Elastic constant C33, elastic constant C13, formation energy and shear modulus for crystals that contain germanium

Below are elastic constant C33, elastic constant C13, formation energy and shear modulus for 17 crystals that contain germanium. The values were computed with PET-MAD-S 1.6, using UPET 0.3.1.

```
crystal             C33 (GPa)  C13 (GPa)  formation energy (eV/atom)  shear modulus (GPa)
Si4GeSn3C8 (R3m)        428.2         63                      0.2905                  132
Ge2SnTe2Se (P-3m1)       69.7         35                     −0.1136                   29
GeSnS2 (P4/mmm)         137.9         15                     −0.2647                   30
Si2GeSn2 (R3m)          113.0         33                      0.1327                   30
Li2GeN2 (I4/mmm)        157.8         33                     −0.2232                   16
Si4Ge5Sn (I-4)          114.9         51                      0.0291                   43
SiGe7 (P3m1)            138.3         30                      0.0124                   40
Si4Ge7Sn (P3m1)         156.7         29                      0.0659                   41
Ge3Pb (P3m1)            100.4         30                      0.1829                   26
Ac4LiHgGe2 (R-3m)        53.8         34                     −0.4711                    8
Si6GePb3 (R3m)          119.3         36                      0.3422                   30
CsGeI2Br (P4/mmm)        44.1         11                     −1.1564                   12
GeSn2Pb (R3m)            74.3         26                      0.1096                   18
HfSi4GeN8 (R3m)         532.4        106                     −0.9111                  190
ZrHfGe2S8 (P422)        180.7         61                     −0.9432                   44
Ge3Se2S (P-3m1)          85.7         43                     −0.1456                   36
Y3GeF5 (P-62m)          135.2         28                     −3.3188                   23
```

Crystals with a higher elastic constant C33 mostly have a higher shear modulus as well. One exception: Li2GeN2, with elastic constant C33 157.8 GPa, has a shear modulus of 16 GPa, while Ge3Se2S, with elastic constant C33 85.7 GPa, has 36 GPa. So Li2GeN2 has the higher elastic constant C33 but its shear modulus is lower. The 7 crystals that contain silicon have a mean shear modulus of 72 GPa, the others one of 24 GPa.